Below are density and volume per atom of 12 crystals of three elements. We calculated them with VASP at the PBE level. The column for mean atomic mass comes from the formula alone.

| crystal | structure | density (g/cm³) | mean atomic mass (u) | volume per atom (Å³) |
|---|---|---|---|---|
| PtSiGe4 | I422 | 7.88 | 85.6 | 18.03 |
| LiHf3Si | Pm-3m | 7.82 | 114.1 | 24.24 |
| AgPdS2 | P4/mmm | 6.76 | 69.6 | 17.10 |
| HfTi3O8 | Cmmm | 6.36 | 37.5 | 9.79 |
| ScBiTe3 | cubic perovskite | 6.23 | 127.3 | 33.96 |
| YGa3Te | P4mm | 5.66 | 85.1 | 24.96 |
| Ga2Ge2O3 | Cmm2 | 5.42 | 47.5 | 14.56 |
| ScAsSe4 | P4/mmm | 5.16 | 72.6 | 23.36 |
| Ti3SbP | Pm-3m | 5.12 | 59.3 | 19.22 |
| BaSnF4 | P4/nmm | 4.88 | 55.3 | 18.81 |
| Mg2ZnO3 | P4mm | 3.80 | 27.0 | 11.79 |
| SrCaF4 | P-1 | 3.66 | 33.9 | 15.39 |

The volume per atom ranges from 9.79 Å³ for HfTi3O8 to 33.96 Å³ for ScBiTe3. Where the mean atomic mass is higher, the volume per atom is usually larger too. Compare PtSiGe4 (mean atomic mass 85.6 u, volume per atom 18.03 Å³) with ScAsSe4 (mean atomic mass 72.6 u, volume per atom 23.36 Å³). Here the crystal with the higher mean atomic mass has the smaller volume per atom. 3 crystals in the table contain oxygen. Their mean volume per atom is 12.05 Å³, compared with 21.67 Å³ for the remaining ones.